**Table of band gaps for crystals of space group Cm**

For 13 crystals of space group Cm, I calculated the band gaps with LDA in GPAW 26.7.0. The results are in the table below. All structures had first been relaxed with r2SCAN+rVV10, and the calculations were made on those. The mean atomic mass in the table is not a result of the calculations. It follows directly from the formula.

| crystal | mean atomic mass (u) | band gap (eV) |
|---|---|---|
| Ge4Se3S | 69.9 | 0.85 |
| W2Te3S | 130.4 | 0.83 |
| W4Te7Se | 142.3 | 0.80 |
| Mo2Te3S | 101.1 | 0.61 |
| GeSn2Se3S3 | 71.5 | 0.39 |
| GeBiSbTe4 | 130.5 | 0.32 |
| Mo4Te5S3 | 93.2 | 0.27 |
| InGeSbTe4 | 117.1 | 0.00 |
| CdPbS2 | 95.9 | 0.00 |
| NbWS4 | 67.5 | 0.00 |
| ScGeSbTe4 | 107.1 | 0.00 |
| NbWSe4 | 98.8 | 0.00 |
| NbWTe4 | 131.2 | 0.00 |

For W2Te3S and NbWTe4, the mean atomic mass hardly differs (130.4 u against 131.2 u), while the band gap differs clearly (0.83 eV against 0.00 eV). I see no clear relation between the mean atomic mass and the band gap in this table. Averaged over the 3 crystals that contain niobium, the band gap is 0.00 eV. For the remaining crystals it is 0.41 eV.